### Crystals of space group P4/mmm that contain carbon: longitudinal speed of sound and elastic constant C33

Below are 13 crystals of space group P4/mmm that contain carbon with their longitudinal speed of sound and elastic constant C33, calculated with PBE using GPAW 26.7.0.

```
crystal,longitudinal speed of sound (km/s),C33 (GPa)
TiVC2,10.12,607
ZrVC2,8.73,536
ZrNbC2,8.50,593
V2SiC,7.91,409
ZrTaC2,7.26,616
Nb2SiC,7.22,439
TaCrC2,7.09,617
TaMoC2,7.09,670
HfTaC2,6.48,642
TaWC2,6.44,752
Ta2SiC,5.62,479
Hf2SiC,5.29,359
W2SiC,5.24,496
```

In this set, the longitudinal speed of sound and the elastic constant C33 seem to vary independently of each other. The range of longitudinal speed of sound runs from 5.24 km/s for W2SiC up to 10.12 km/s for TiVC2.